## Table of minimum direct gaps for crystals of space group Pm

The table lists the minimum direct gaps of 11 crystals of space group Pm, as calculated with LDA in GPAW 26.7.0. The crystal structures had been relaxed with rev-vdW-DF2 before these calculations. The mean atomic mass follows from the chemical formula alone and is not a result of the calculations.

```
crystal      minimum direct gap (eV)  mean atomic mass (u)
SnPb7Se6S2                     0.155                131.69
Pb8Te2Se5S                     0.188                146.23
Ge8Te2Se3S3                    0.323                 73.08
Pb8Te2Se3S3                    0.347                140.37
Pb4TeSe2S                      0.359                143.30
Sn8Te2Se3S3                    0.441                 96.12
W2Mo2Te7S                      0.740                123.74
Sn2Pb2Se3S                     0.761                115.10
WMoTe3Se                       0.842                123.59
WSiP2O8                        1.136                 33.49
WSiBi2O8                       1.696                 63.16
```

The table shows a tendency for the minimum direct gap to be smaller in crystals whose mean atomic mass is higher. The tendency does not hold for every pair. For W2Mo2Te7S, the mean atomic mass is higher than for Ge8Te2Se3S3 (123.74 u and 73.08 u), but the minimum direct gap is larger (0.740 eV and 0.323 eV). A further exception is Pb4TeSe2S. Its mean atomic mass of 143.30 u is higher than the 131.69 u of SnPb7Se6S2, yet its minimum direct gap, 0.359 eV, is larger than that of SnPb7Se6S2 (0.155 eV). The largest minimum direct gap in the table belongs to WSiBi2O8, at 1.696 eV, and the smallest to SnPb7Se6S2, at 0.155 eV. Separating the 8 crystals that contain sulfur from the rest gives a mean minimum direct gap of 0.414 eV for the former and 1.225 eV for the latter. For Ge8Te2Se3S3 0.323 eV, Sn8Te2Se3S3 0.441 eV, Pb8Te2Se3S3 0.347 eV, where one element is replaced by the next one down its group, the minimum direct gap does not follow a single direction.